### Point defects in crystals that contain silicon: maximum atomic spin moment and defect formation energy

The table lists the maximum atomic spin moment and defect formation energy of 7 point defects in crystals that contain silicon, all calculated with PBEsol in the unnamed code.

```
crystal     crystal structure                                             defect  max. spin moment of an atom (μB)  defect formation energy (eV)
SiGe3Sn2N8                R3m         Sn vacancy (4-fold site), cell of 27 atoms                              0.65                           7.9
MgZnSi2N4                  Pc         Si vacancy (site 1 of 2), cell of 31 atoms                              0.52                          11.7
Ca3SiO5                   R3m         Ca vacancy (site 1 of 3), cell of 26 atoms                              0.51                           8.0
YScSiO5                    C2                   Y interstitial, cell of 33 atoms                              0.25                           4.0
YTaSi2O8                I-4m2  Ta-on-Si antisite (site 2 of 2), cell of 36 atoms                              0.12                           2.7
CrSi                    P2_13                   H interstitial, cell of 33 atoms                              0.00                           0.0
ThCr2Si2               I4/mmm                  Th interstitial, cell of 26 atoms                              0.00                           7.4
```

Among these crystals, the Si vacancy in MgZnSi2N4 has the highest defect formation energy, at 11.7 eV, while the H interstitial in CrSi has the lowest, at 0.0 eV. Taken over the whole table, a larger maximum atomic spin moment is mostly found together with a higher defect formation energy. An exception is the Th interstitial in ThCr2Si2 against the Ta-on-Si antisite in YTaSi2O8: the Th interstitial in ThCr2Si2 has the higher defect formation energy of the two (7.4 eV against 2.7 eV), yet its maximum atomic spin moment of 0.00 μB is smaller than that of the Ta-on-Si antisite in YTaSi2O8 (0.12 μB). All defects are taken as neutral, with energies referred to atoms exchanged with the pure elements.